## Computed in-plane Young's modulus and mean nearest-neighbour distance of single layers

Calculated in-plane Young's modulus and mean nearest-neighbour distance for 7 single layers are given in the table. The calculations used PET-MAD-S 1.6+D3(BJ) as implemented in UPET 0.3.1.

| crystal | in-plane Young's modulus (N/m) | mean nearest-neighbour distance (Å) |
|---|---|---|
| YClO | 122 | 2.490 |
| LaClO | 91 | 2.627 |
| ZnGa2O4 | 193 | 1.856 |
| WMoTe4 | 73 | 2.718 |
| GeBrN | 172 | 2.146 |
| LuTlAsCl | 52 | 2.810 |
| WS2 | 141 | 2.409 |

LuTlAsCl shows the lowest in-plane Young's modulus (52 N/m), and ZnGa2O4 the highest (193 N/m). The ranking by mean nearest-neighbour distance is the ranking by in-plane Young's modulus turned around, for every crystal listed. Of the crystals listed, 3 contain chlorine. Their mean in-plane Young's modulus is 88 N/m, while the others have a mean of 145 N/m.